Below are 9 crystals with the Heusler structure that contain lead. The lattice parameter a and Fermi velocity shown for them are r2SCAN results from VASP 6.6.1.

```
crystal	a (Å)	mean Fermi velocity (×10⁵ m/s)
MnCo2Pb	6.08	3.92
ZnNi2Pb	6.11	6.65
Li2MgPb	6.75	8.85
FeCo2Pb	6.08	9.57
Li2CdPb	6.81	10.70
LiAg2Pb	6.79	10.87
CdCu2Pb	6.62	11.86
Li2InPb	6.91	12.43
CdAg2Pb	7.01	12.48
```

Put the Fermi velocity next to the lattice parameter a. Where the Fermi velocity is higher, the lattice parameter a is mostly larger as well. Not every pair follows this. For CdCu2Pb, the Fermi velocity is 11.86 ×10⁵ m/s, above the 10.70 ×10⁵ m/s of Li2CdPb. But the lattice parameter a of CdCu2Pb is 6.62 Å, which is smaller than the 6.81 Å of Li2CdPb. Take the 4 crystals that contain lithium as one group. Their lattice parameter a averages 6.81 Å. Everything else averages 6.38 Å.